A table of maximum atomic spin moment and change in volume per atom for point defects in crystals that contain aluminium

In this example, GPAW 26.7.0 and PBEsol were used to calculate the maximum atomic spin moment and change in volume per atom for 6 point defects in crystals that contain aluminium, and the results are collected in the table below.

```
crystal     crystal structure                      defect  max. spin moment of an atom (μB)  change in volume (%)
AlFe3H                  Pm-3m                      25% Cd                              2.13                   2.7
AlCo2Rh                  Pmmm                      25% Ag                              1.18                   1.7
Al2GaInSe6                 P1                      25% Ti                              0.63                   1.0
AlF3                     R-3c  Si-doped, cell of 32 atoms                              0.40                   0.8
V3Al                    Pm-3n                      25% Ga                              0.12                  -0.4
AlN                  wurtzite                    5.56% Zn                              0.08                   0.8
```

Next, compare change in volume per atom and maximum atomic spin moment. In this table, a larger change in volume per atom usually goes along with a larger maximum atomic spin moment. Looking closely, AlN with 5.56% Zn and V3Al with 25% Ga do not fit the pattern. The change in volume per atom is 0.8 % for AlN with 5.56% Zn and -0.4 % for V3Al with 25% Ga, while the maximum atomic spin moment is 0.08 μB for AlN with 5.56% Zn and 0.12 μB for V3Al with 25% Ga, so the maximum atomic spin moment of AlN with 5.56% Zn is smaller. Among these crystals, AlFe3H with 25% Cd has the largest change in volume per atom (2.7 %). The smallest value, -0.4 %, is found for V3Al with 25% Ga.